The table below gives the density of states near the Fermi level, change in volume per atom and distance to the site's neighbours of 8 point defects in crystals that contain silver, all calculated with PBEsol in VASP.

```
crystal    crystal structure                      defect  DOS within 0.4 eV of the Fermi level (states/eV per atom)  change in volume (%)  mean distance to neighbours (Å)
Ag                      R-3m                    16.7% Au                                                       0.27                   0.1                             2.88
AgAu                 WC type                    12.5% Cd                                                       0.27                   0.8                             2.89
Li3Ag3Sn2               Pmmm  Au-doped, cell of 32 atoms                                                       0.30                   0.2                             2.92
Al4Ag3                I4/mmm                    6.67% Au                                                       0.30                   0.2                             2.89
Li3Mg3Ag2               Amm2  Cd-doped, cell of 32 atoms                                                       0.36                   0.2                             2.95
Al5Ag                   C2/m  Ga-doped, cell of 36 atoms                                                       0.36                   0.1                             2.85
AgO                 P4_2/mmc                       25% N                                                       0.41                  −2.2                             2.07
Ti2Al5Ag                  P2                       25% W                                                       0.64                  −1.0                             2.80
```

There is a tendency for the change in volume per atom to be larger in crystals whose distance to the site's neighbours is larger. An exception is Cd-doped Li3Mg3Ag2: its distance to the site's neighbours is larger than that of AgAu with 12.5% Cd (2.95 Å against 2.89 Å), yet its change in volume per atom is smaller (0.2 % against 0.8 %).